## Calculated density and mean nearest-neighbour distance of crystals that contain indium

For 10 crystals that contain indium, the density and mean nearest-neighbour distance were calculated with PBEsol, using VASP, and the results are collected in the following table. It should be kept in mind that the mean atomic mass is determined by the formula, not by the calculations.

| crystal | structure | density (g/cm³) | mean nearest-neighbour distance (Å) | mean atomic mass (u) |
|---|---|---|---|---|
| In3Sn | Fm-3m | 7.387 | 3.23 | 116 |
| KIn9CoNi | P-6m2 | 7.106 | 2.77 | 99 |
| AlIn3Sb4 | Cm | 5.367 | 2.74 | 107 |
| In3AgAs2Te2 | P-4m2 | 5.823 | 2.68 | 107 |
| In2Ag2TeSe3 | Fmm2 | 5.874 | 2.62 | 101 |
| AlGa3In2Sb5As | Cm | 5.390 | 2.62 | 96 |
| Na3InO2 | Pmmm | 3.473 | 2.26 | 36 |
| GaIn3As2N2 | Pm | 6.213 | 2.22 | 74 |
| ScInAs4N6 | P3m1 | 5.222 | 2.03 | 45 |
| InAsOF5 | C2/m | 4.216 | 1.86 | 38 |

In3Sn stands at the upper end of the range, with a mean nearest-neighbour distance of 3.23 Å, and InAsOF5 at the lower end, with 1.86 Å. The table shows a broad tendency for the mean nearest-neighbour distance to follow the mean atomic mass: where the mean atomic mass is higher, the mean nearest-neighbour distance is usually larger too. In3AgAs2Te2 departs from this trend. Its mean atomic mass is higher than that of KIn9CoNi (107 u against 99 u), yet its mean nearest-neighbour distance is smaller (2.68 Å against 2.77 Å).